Table of defect formation energy, maximum shift of a host atom and outward shift of the neighbours for point defects in crystals that contain platinum

This table gives the defect formation energy, maximum shift of a host atom and outward shift of the neighbours of 11 point defects in crystals that contain platinum. All values were calculated with r2SCAN using VASP.

```
crystal     crystal structure                               defect  defect formation energy (eV)  max. shift of a host atom (Å)  mean outward shift of neighbours (Å)
TiPtSi                   Pnma  Si-on-Ti antisite, cell of 24 atoms                          4.15                          0.213                                  0.01
BaPtSi3                  I4mm         Pt vacancy, cell of 24 atoms                          3.38                          0.384                                  0.23
Li2PtH4                I4/mmm         Pt vacancy, cell of 27 atoms                          3.03                          1.105                                 −0.36
PdPtSi                  I-4m2         Si vacancy, cell of 23 atoms                          1.99                          0.080                                 −0.03
NaPt2             cubic Laves         Pt vacancy, cell of 23 atoms                          1.85                          0.096                                  0.05
PdPtSi2                P2_1/m         Pd vacancy, cell of 31 atoms                          1.73                          0.268                                 −0.10
SrPtAs               P6_3/mmc         Pt vacancy, cell of 23 atoms                          1.18                          0.068                                  0.07
Al2Pt            antifluorite         Pt vacancy, cell of 47 atoms                          0.97                          0.038                                  0.01
AlPt                    P2_13         Al vacancy, cell of 31 atoms                          0.96                          0.067                                  0.01
Zr2TiPtSi4                 Pm  Zr-on-Ti antisite, cell of 32 atoms                          0.06                          0.084                                  0.05
PtRu2                     R32  Ru-on-Pt antisite, cell of 24 atoms                         −0.45                          0.034                                 −0.03
```

Of the crystals in the table, the Si-on-Ti antisite in TiPtSi has the highest defect formation energy (4.15 eV) and the Ru-on-Pt antisite in PtRu2 the lowest (−0.45 eV). As a rule, though with some exceptions, I find a larger maximum shift of a host atom for crystals whose defect formation energy is higher. The tendency does not hold for the Si-on-Ti antisite in TiPtSi and the Pt vacancy in Li2PtH4. The defect formation energy of the Si-on-Ti antisite in TiPtSi is higher (4.15 eV, against 3.03 eV for the Pt vacancy in Li2PtH4). Its maximum shift of a host atom is smaller (0.213 Å, against 1.105 Å). I also find the tendency broken for the Si vacancy in PdPtSi and the Pd vacancy in PdPtSi2. Here the Si vacancy in PdPtSi has a defect formation energy of 1.99 eV and the Pd vacancy in PdPtSi2 one of 1.73 eV, so the defect formation energy of the Si vacancy in PdPtSi is higher, but the maximum shift of a host atom of the Si vacancy in PdPtSi is smaller, at 0.080 Å against 0.268 Å.

I treat all defects as neutral, and the reference for exchanged atoms is the pure elements.